Each row of the table is one of 14 crystals that contain silver. The columns give the density and mean nearest-neighbour distance. All entries were obtained with r2SCAN in VASP 6.6.1.

```json
[
  {"crystal": "Ag3PO4 (P-43n)", "density (g/cm³)": 6.38, "mean nearest-neighbour distance (Å)": 1.86},
  {"crystal": "La6Ag2SiGeS14 (P3)", "density (g/cm³)": 4.77, "mean nearest-neighbour distance (Å)": 2.45},
  {"crystal": "CdAg2SnSe2S2 (P1)", "density (g/cm³)": 5.23, "mean nearest-neighbour distance (Å)": 2.47},
  {"crystal": "AlAgTeSe (I2_12_12_1)", "density (g/cm³)": 5.14, "mean nearest-neighbour distance (Å)": 2.54},
  {"crystal": "AlCuAgPd (F-43m)", "density (g/cm³)": 8.85, "mean nearest-neighbour distance (Å)": 2.65},
  {"crystal": "In6Ni2CuAg3Au3 (R3)", "density (g/cm³)": 10.27, "mean nearest-neighbour distance (Å)": 2.69},
  {"crystal": "Li3ZnAg4 (Im-3m)", "density (g/cm³)": 7.08, "mean nearest-neighbour distance (Å)": 2.70},
  {"crystal": "CuAgSn (I4/mmm)", "density (g/cm³)": 8.71, "mean nearest-neighbour distance (Å)": 2.71},
  {"crystal": "Ag3Sb (P6_3/mmc)", "density (g/cm³)": 8.78, "mean nearest-neighbour distance (Å)": 2.78},
  {"crystal": "Ag4Hg4Pd (I4/mmm)", "density (g/cm³)": 12.88, "mean nearest-neighbour distance (Å)": 2.87},
  {"crystal": "InAg9Sn2 (P-6m2)", "density (g/cm³)": 9.48, "mean nearest-neighbour distance (Å)": 2.91},
  {"crystal": "K2LaAgCl6 (Fm-3m)", "density (g/cm³)": 2.78, "mean nearest-neighbour distance (Å)": 2.92},
  {"crystal": "Ag2Sb2Te3Se (I4/mmm)", "density (g/cm³)": 7.09, "mean nearest-neighbour distance (Å)": 2.97},
  {"crystal": "CsAgCl2 (P-3m1)", "density (g/cm³)": 4.37, "mean nearest-neighbour distance (Å)": 2.98}
]
```

No clear tendency links the density to the mean nearest-neighbour distance here. CsAgCl2 has the largest mean nearest-neighbour distance of the table, 2.98 Å. Ag3PO4 has the smallest, 1.86 Å.